## Calculated values of minimum direct gap, ionisation energy and electron affinity for films with (0001) faces

The table collects the calculated minimum direct gap, ionisation energy and electron affinity of 7 films with (0001) faces, obtained with HSEsol as implemented in VASP. The crystal structures had previously been relaxed with PBEsol.

\begin{tabular}{lrrrrr}
\hline
crystal & crystal structure & film & minimum direct gap (eV) & ionisation energy (eV) & electron affinity (eV) \\
\hline
MgGeO3(0001) & R-3 & 4.6 Å & 4.93 & 6.3 & 1.436 \\
Ge15P2N18(0001) & – & 8 Å, P at the surface & 2.13 & 6.6 & 4.508 \\
SiO2(0001) & P3\_221 & 5.5 Å & 5.24 & 9.5 & 4.433 \\
Te(0001) & P3\_121 & 11.9 Å & 0.75 & 5.5 & 5.056 \\
Al2O3(0001) & R-3c & 6.5 Å & 6.81 & 8.4 & 1.646 \\
Mg2Pt3O8(0001) & R-3m & 14.5 Å & 2.99 & 8.2 & 5.191 \\
Lu2O3(0001) & P-3m1 & 11.4 Å & 5.37 & 7.7 & 2.444 \\
\hline
\end{tabular}

Across the table, a larger minimum direct gap mostly coincides with a smaller electron affinity. The tendency does not hold for Lu2O3(0001) and MgGeO3(0001). With a minimum direct gap of 5.37 eV, Lu2O3(0001) exceeds MgGeO3(0001) (4.93 eV), but its electron affinity, 2.444 eV, is larger than that of MgGeO3(0001), 1.436 eV.